Values of maximum atomic spin moment and maximum gap near the Fermi level for 7 point defects in crystals that contain niobium are given below. They were computed with CP2K using PBEsol. All structures had been relaxed beforehand using PBE.

| crystal | crystal structure | defect | max. spin moment of an atom (μB) | max. gap near the Fermi level (eV) |
|---|---|---|---|---|
| LaYNb2O8 | C2 | Nb interstitial, cell of 25 atoms | 0.482 | 2.27 |
| NbAlPb2O6 | Pmm2 | 8.33% N | 0.732 | 0.63 |
| Li2TaNbO6 | R3 | Ta vacancy, cell of 39 atoms | 1.029 | 2.03 |
| TaNbAl2N4O2 | P1 | 6.25% C | 0.727 | 1.35 |
| TaNbO5 | Pmm2 | O interstitial, cell of 29 atoms | 1.511 | 1.02 |
| Lu2TaNbO8 | P2 | P-doped, cell of 24 atoms | 0.709 | 1.45 |
| LiNbO3 | R-3 | Pb-doped, cell of 40 atoms | 0.457 | 2.49 |

The largest maximum gap near the Fermi level in the table is that of Pb-doped LiNbO3 (2.49 eV), the smallest that of NbAlPb2O6 with 8.33% N (0.63 eV). The data show a general tendency for maximum atomic spin moment to fall as maximum gap near the Fermi level rises. The Ta vacancy in Li2TaNbO6 and TaNbAl2N4O2 with 6.25% C do not follow this tendency. The maximum gap near the Fermi level of the Ta vacancy in Li2TaNbO6 is larger (2.03 eV vs. 1.35 eV), yet its maximum atomic spin moment is larger than that of TaNbAl2N4O2 with 6.25% C (1.029 μB vs. 0.727 μB).